## Crystals of space group P-3m1 that contain carbon: elastic constant C33 and bulk modulus

The table lists the elastic constant C33 and bulk modulus of 14 crystals of space group P-3m1 that contain carbon, all calculated with PET-OMAD-S in UPET.

```
crystal	C33 (GPa)	bulk modulus (GPa)
Zr4Al2CN	224	124
ZrTa5C6	442	290
Zr2Nb4C3	286	162
Ta5VC6	453	301
Hf3CN2	425	252
Sc3C2Cl	171	100
Ti3Mo3P4C2	426	207
Hf2TaC2N	451	263
HfTi2C2N	450	247
Zr2VC3	439	244
HfNbAlC	252	142
Hf2TiC3	424	230
Ta2Nb4C3	354	202
Nb2C	320	187
```

The elastic constant C33 tended to follow the bulk modulus. Crystals whose bulk modulus was higher generally showed a higher elastic constant C33. Hf3CN2 and Zr2VC3 went against this. With a bulk modulus of 252 GPa, Hf3CN2 exceeded Zr2VC3, at 244 GPa, yet the elastic constant C33 of Hf3CN2 was 425 GPa and thus lower than the 439 GPa of Zr2VC3. The 4 crystals that contain tantalum had a mean bulk modulus of 264 GPa, the others one of 190 GPa. The calculated bulk modulus was highest for Ta5VC6 (301 GPa) and lowest for Sc3C2Cl (100 GPa).